Calculations with WC in FLEUR MaX-R8.1 gave the maximum atomic spin moments listed here. The table holds 8 crystals of space group Fm-3m. Geometry: relaxed with r2SCAN before the calculations shown here. Mean atomic mass comes from the formula alone. No calculation is needed.

```
crystal    mean atomic mass (u)  max. spin moment of an atom (μB)
CoPt7                       178                               2.1
Co7Pt                        76                               1.8
TiCu7                        62                               0.5
In2Co6CN                     61                               0.8
Ti3Mo                        60                               0.6
Ba2CoMoO6                    53                               2.6
La2TiCoO6                    48                               0.9
Sr2TiRuO6                    42                               1.2
```

The largest maximum atomic spin moment in the table belongs to Ba2CoMoO6. The smallest belongs to TiCu7. Mean atomic mass does not tell us much about maximum atomic spin moment here. There is no clear pattern. 4 crystals here contain titanium. Their mean maximum atomic spin moment is 0.8 μB. For the others, it is 1.8 μB.